## Results for point defects in crystals that contain oxygen: gap between filled and empty levels, defect formation energy and maximum shift of a host atom

Listed below are the gap between filled and empty levels, defect formation energy and maximum shift of a host atom of 8 point defects in crystals that contain oxygen, as calculated with PBEsol in the unnamed code.

<table>
<tr><th>crystal</th><th>crystal structure</th><th>defect</th><th>gap between filled and empty levels (eV)</th><th>defect formation energy (eV)</th><th>max. shift of a host atom (Å)</th></tr>
<tr><td>Li3Al2GaO6</td><td>C2/m</td><td>O vacancy (site 2 of 2), cell of 47 atoms</td><td>3.651</td><td>5.97</td><td>0.4</td></tr>
<tr><td>SiGeO4</td><td>Cmmm</td><td>F interstitial, cell of 25 atoms</td><td>1.142</td><td>3.67</td><td>0.8</td></tr>
<tr><td>CoAgO2</td><td>P6_3/mmc</td><td>O vacancy, cell of 31 atoms</td><td>0.394</td><td>3.02</td><td>0.6</td></tr>
<tr><td>Ag2CO3</td><td>P2_1/m</td><td>Ag interstitial, cell of 37 atoms</td><td>0.000</td><td>2.39</td><td>1.0</td></tr>
<tr><td>ScZrTaO6</td><td>P4_2nm</td><td>Sc-on-Zr antisite, cell of 36 atoms</td><td>0.000</td><td>2.20</td><td>0.1</td></tr>
<tr><td>WO3</td><td>P4/nmm</td><td>Cu interstitial, cell of 33 atoms</td><td>0.000</td><td>1.54</td><td>0.1</td></tr>
<tr><td>In2O3</td><td>Pbcn</td><td>Li interstitial, cell of 41 atoms</td><td>0.000</td><td>−0.02</td><td>0.4</td></tr>
<tr><td>AgAuO</td><td>Cmme</td><td>Ag-on-Au antisite, cell of 24 atoms</td><td>0.369</td><td>−0.14</td><td>0.0</td></tr>
</table>

Crystals with a larger gap between filled and empty levels mostly have a higher defect formation energy as well. The Ag-on-Au antisite in AgAuO and the Ag interstitial in Ag2CO3 go against this tendency. With a gap between filled and empty levels of 0.369 eV, the Ag-on-Au antisite in AgAuO is above the Ag interstitial in Ag2CO3 (0.000 eV), while the defect formation energy of the Ag-on-Au antisite in AgAuO, −0.14 eV, is lower than that of the Ag interstitial in Ag2CO3, 2.39 eV.